# Results on change in volume per atom, distance to the site's neighbours and density of states near the Fermi level for point defects in crystals that contain vanadium

Calculations with Quantum ESPRESSO 7.5 at the PBEsol level have now been completed for 11 point defects in crystals that contain vanadium, and the table gives their change in volume per atom, distance to the site's neighbours and density of states near the Fermi level.

| crystal | crystal structure | defect | change in volume (%) | mean distance to neighbours (Å) | DOS within 0.4 eV of the Fermi level (states/eV per atom) |
|---|---|---|---|---|---|
| Hf2Ta2VC5 | R3m | 20% N | −1.0 | 2.2592 | 0.30 |
| VB2 | P6/mmm | 12.5% W | 1.8 | 2.3214 | 0.39 |
| Ta2V2CrN5 | P3m1 | 20% C | 1.2 | 2.1308 | 0.41 |
| HfVSi | P4/nmm | 12.5% Zr | 0.3 | 2.7129 | 0.48 |
| NbVCO | R3m | 14.3% P | 3.6 | 2.3889 | 0.50 |
| VWCN | R3m | 25% O | 1.3 | 2.2752 | 0.51 |
| TiVBe4 | F-43m | 12.5% Zr | 1.3 | 2.6799 | 0.64 |
| V2AlC | P6_3/mmc | 25% Cl | 4.6 | 2.4925 | 0.66 |
| VFeRu2 | Heusler | 25% Ta | 2.6 | 2.6216 | 0.86 |
| V6CoIr | Pm-3 | Ni-doped, cell of 32 atoms | 0.1 | 2.6127 | 0.92 |
| VPt3 | Cu3Au type | 25% Ti | 0.7 | 2.7430 | 0.97 |

As far as this table goes, knowing the density of states near the Fermi level says little about the change in volume per atom.